Calculated formation energy and mean nearest-neighbour distance of crystals that contain gallium

We calculated the formation energy and mean nearest-neighbour distance of 15 crystals that contain gallium. The calculations used PET-OMAD-S+D3(BJ) and were run in UPET 0.3.1.

```
crystal,structure,formation energy (eV/atom),mean nearest-neighbour distance (Å)
Ga5In2P7,R3m,-0.285,2.356
Al2GaN3,R3,-1.261,1.890
LiGaS2,P-3m1,-1.072,2.464
AlGaInN3,P2_1,-0.766,1.934
GaInAsN,P3m1,-0.042,2.168
GaAg2BTe3Se,P1,0.013,2.314
Sc3GaN4,C2/m,-1.715,2.170
AlGa2N3,P3m1,-0.969,1.907
Y2ScGaN4,P2/m,-1.537,2.234
AlGa3B4As4N4,P-6m2,0.100,1.879
Y2Sc4GaInN8,Pm,-1.595,2.231
Ga4InSb5,R3m,-0.040,2.629
Al2GaAs3,P3m1,-0.326,2.431
ZnGa2S4,R-3m,-0.768,2.258
Al2GaInN4,I-42m,-0.927,1.934
```

The data give no clear trend between the formation energy and the mean nearest-neighbour distance. The largest mean nearest-neighbour distance belongs to Ga4InSb5, at 2.629 Å. The smallest belongs to AlGa3B4As4N4, at 1.879 Å.